## Gap between filled and empty levels and maximum atomic spin moment for a set of point defects in crystals that contain magnesium

The table below lists 10 point defects in crystals that contain magnesium with their gap between filled and empty levels and maximum atomic spin moment, all calculated with rSCAN in VASP. The crystal structures used here had been relaxed beforehand with r2SCAN.

| crystal | crystal structure | defect | gap between filled and empty levels (eV) | max. spin moment of an atom (μB) |
|---|---|---|---|---|
| Mg2SiGeN4 | Pc | 12.5% S | 0.000 | 0.131 |
| MgTe | NiAs type | Bi-doped, cell of 48 atoms | 0.000 | 0.221 |
| MgScGaO4 | Imma | Ga vacancy, cell of 27 atoms | 0.000 | 0.431 |
| Mg5ZnO6 | C2/m | Mg vacancy (site 3 of 3), cell of 23 atoms | 0.000 | 0.253 |
| Mg2SiO4 | P-3m1 | Ga-doped, cell of 42 atoms | 0.060 | 0.188 |
| MgZnCd2S4 | P3m1 | Zn vacancy, cell of 31 atoms | 0.170 | 0.362 |
| MgCr2O4 | I4_1/amd | H interstitial, cell of 29 atoms | 0.459 | 3.477 |
| MgSe2 | Pa-3 | I-doped, cell of 24 atoms | 0.797 | 0.400 |
| MgSiN2 | I-42d | N interstitial, cell of 33 atoms | 1.305 | 0.463 |
| MgO2 | Pa-3 | Br-doped, cell of 48 atoms | 1.950 | 0.527 |

Crystals with a larger maximum atomic spin moment tend to have a larger gap between filled and empty levels as well, though not in every case. For the Ga vacancy in MgScGaO4 against Ga-doped Mg2SiO4 it works the other way: the larger maximum atomic spin moment belongs to the Ga vacancy in MgScGaO4 (0.431 μB against 0.188 μB), but the gap between filled and empty levels of the Ga vacancy in MgScGaO4 is smaller (0.000 eV against 0.060 eV).